## Table of band gap and lattice parameter a for crystals of space group F-43m

Calculations with PBE+D3 in CP2K 2026.2 gave the band gap and lattice parameter a of 7 crystals of space group F-43m shown in the table. Mean atomic mass is derived from the formula, not from the calculations.

| crystal | mean atomic mass (u) | band gap (eV) | a (Å) |
|---|---|---|---|
| KClO4 | 23.09 | 4.825 | 7.54 |
| Mg4SiSnO8 | 26.57 | 3.033 | 8.45 |
| Li4ZnCdCl8 | 34.94 | 3.958 | 10.49 |
| SnSiO4 | 35.13 | 2.694 | 8.17 |
| Zn4SiSnO8 | 38.31 | 1.261 | 8.51 |
| Cd4SiSnO8 | 51.74 | 0.447 | 9.06 |
| CsRbCaZnBr6 | 80.33 | 2.491 | 11.01 |

Among the crystals listed, lattice parameter a is largest for CsRbCaZnBr6 and smallest for KClO4, with 11.01 Å and 7.54 Å respectively. Lattice parameter a and mean atomic mass tend to rise together across the table. Li4ZnCdCl8 departs from the tendency relative to Zn4SiSnO8: lattice parameter a 10.49 Å against 8.51 Å, mean atomic mass 34.94 u against 38.31 u. Its mean atomic mass is thus lower although its lattice parameter a is larger. The 3 crystals that contain zinc have a mean lattice parameter a of 10.00 Å. For the others, the mean is 8.30 Å.